I ran PBE calculations in GPAW for 12 point defects in crystals that contain silicon. The table gives their outward shift of the neighbours and defect formation energy.

```
crystal     crystal structure                                                                       defect  mean outward shift of neighbours (Å)  defect formation energy (eV)
SiGe2                      Pm                                   Si vacancy (site 1 of 4), cell of 23 atoms                                 -0.50                           2.2
SiSnC2                   P3m1                             C-on-Si antisite (site 1 of 3), cell of 36 atoms                                 -0.24                           4.8
SiO2                 P4_12_12                                                 Si vacancy, cell of 23 atoms                                 -0.18                          15.4
NbSi2C3                  P3m1                                          Si-on-Nb antisite, cell of 24 atoms                                 -0.15                          -0.3
Si3Ge4Sn                 P3m1                            Si-on-Ge antisite (site 5 of 8), cell of 48 atoms                                 -0.05                           0.0
MoSi2                  P6_222                                                 Si vacancy, cell of 26 atoms                                 -0.05                           1.6
W2MoSi5Ge                  Cm             Ge-on-Si antisite (next to 3 Mo, 5 Si and 2 W), cell of 27 atoms                                  0.02                           0.6
Si3Ge5                   P3m1                            Ge-on-Si antisite (site 3 of 3), cell of 32 atoms                                  0.04                          -0.1
Li2CdSiGe2                R3m                                          Ge-on-Si antisite, cell of 24 atoms                                  0.08                          -0.3
SnGeSiC                   R3m  Sn-on-Ge antisite, −2% biaxial strain in the (0001) plane, cell of 28 atoms                                  0.11                           1.1
ZrSi5C6                    R3                             Si-on-C antisite (site 2 of 4), cell of 24 atoms                                  0.28                           3.1
Si4SnC5                  P3m1                                   Si vacancy (site 1 of 4), cell of 29 atoms                                  0.35                           6.8
```

The Si vacancy in Si4SnC5 comes out with the largest outward shift of the neighbours, 0.35 Å. At the other end is the Si vacancy in SiGe2, with -0.50 Å. Sorting by outward shift of the neighbours doesn't bring the defect formation energy into any clear order.

The defect energies refer to exchange of atoms with the pure elements. The defects themselves are neutral.